For 7 crystals that contain silver, I ran r2SCAN calculations in VASP 6.6.1 and collected the effective electron mass and volume per atom in the table below.

| crystal | structure | electron mass (mₑ) | volume per atom (Å³) |
|---|---|---|---|
| CdAg2I4 | I-42m | 0.276 | 38.50 |
| Al2AgAuO4 | P-6m2 | 0.557 | 11.06 |
| Na3AgGe2S6 | P1 | 0.379 | 24.19 |
| TlAgTe | Pnma | 0.208 | 28.49 |
| AgSbS2 | Pnma | 0.363 | 23.82 |
| LuAgO2 | R-3m | 0.521 | 15.69 |
| AgReO4 | I4_1/a | 1.096 | 13.86 |

The volume per atom ranges from 11.06 Å³ for Al2AgAuO4 up to 38.50 Å³ for CdAg2I4. There is a tendency for the effective electron mass to be smaller where the volume per atom is larger. Compare CdAg2I4 with TlAgTe: at 38.50 Å³ against 28.49 Å³, the volume per atom of CdAg2I4 is larger, while its effective electron mass of 0.276 mₑ is larger than the 0.208 mₑ of TlAgTe. Of these crystals, 3 contain oxygen. Their mean volume per atom is 13.54 Å³, while the others have a mean of 28.75 Å³.